The table lists the Fermi velocity, density of states near the Fermi level and mean nearest-neighbour distance of 9 crystals that contain tantalum, calculated with LDA in VASP. The mean atomic mass follows from the formula alone and does not depend on the calculations.

| crystal | mean atomic mass (u) | mean Fermi velocity (×10⁵ m/s) | DOS within 0.2 eV of the Fermi level (states/eV per atom) | mean nearest-neighbour distance (Å) |
|---|---|---|---|---|
| TiTaIrMo (F-43m) | 129.2 | 4.522 | 0.33 | 2.700 |
| ZrTa2Fe (P4/mmm) | 127.2 | 3.311 | 0.97 | 2.699 |
| Ta2C (R-3m) | 124.6 | 3.954 | 0.61 | 2.157 |
| TaCo2Ir (P4/mmm) | 122.8 | 3.179 | 0.82 | 2.595 |
| TaNbSi2 (Pmmm) | 82.5 | 7.331 | 0.47 | 2.569 |
| TaMoC2 (P-3m1) | 75.2 | 3.943 | 0.56 | 2.206 |
| TaVS2 (R-3m) | 74.0 | 3.253 | 1.11 | 2.447 |
| TaC2 (P6/mmm) | 68.3 | 7.955 | 0.45 | 2.007 |
| TaVCN (P3m1) | 64.5 | 2.975 | 0.63 | 2.118 |

The mean atomic mass mostly increases together with the mean nearest-neighbour distance. TaNbSi2 departs from this trend. Its mean nearest-neighbour distance is larger than that of Ta2C (2.569 Å against 2.157 Å), yet its mean atomic mass is lower (82.5 u against 124.6 u). TaCo2Ir and TaNbSi2 have nearly the same mean nearest-neighbour distance (2.595 Å and 2.569 Å) but clearly different values of the mean atomic mass (122.8 u and 82.5 u). Values of the mean nearest-neighbour distance lie between 2.007 Å, for TaC2, and 2.700 Å, for TiTaIrMo.